A table of single layers with their in-plane Young's modulus and ionisation energy

This table holds calculated in-plane Young's modulus and ionisation energy for 14 single layers. The method was r2SCAN, run in VASP.

| crystal | in-plane Young's modulus (N/m) | ionisation energy (eV) |
|---|---|---|
| Tl2S | 14.9 | 4.772 |
| GaInCl6 | 24.7 | 8.393 |
| GeI2 | 25.5 | 6.098 |
| Tl2O | 30.2 | 5.009 |
| RbF | 30.5 | 5.903 |
| CoBr2 | 37.1 | 6.722 |
| CoCl2 | 39.7 | 6.937 |
| In2TeSe | 48.9 | 5.431 |
| MgSnO2 | 51.4 | 5.428 |
| MgMnH4O4 | 57.4 | 2.022 |
| AlGa3TeSeS2 | 77.0 | 5.356 |
| ZrS3 | 91.8 | 6.311 |
| GeSb2Te4 | 93.9 | 5.028 |
| BN | 289.9 | 6.035 |

The ionisation energy says little about the in-plane Young's modulus here. The two do not follow each other in any clear way. The mean ionisation energy is 4.153 eV for the 3 crystals that contain oxygen, and 6.090 eV for the rest. GaInCl6 has the highest ionisation energy in the table, at 8.393 eV. MgMnH4O4 has the lowest ionisation energy, at 2.022 eV.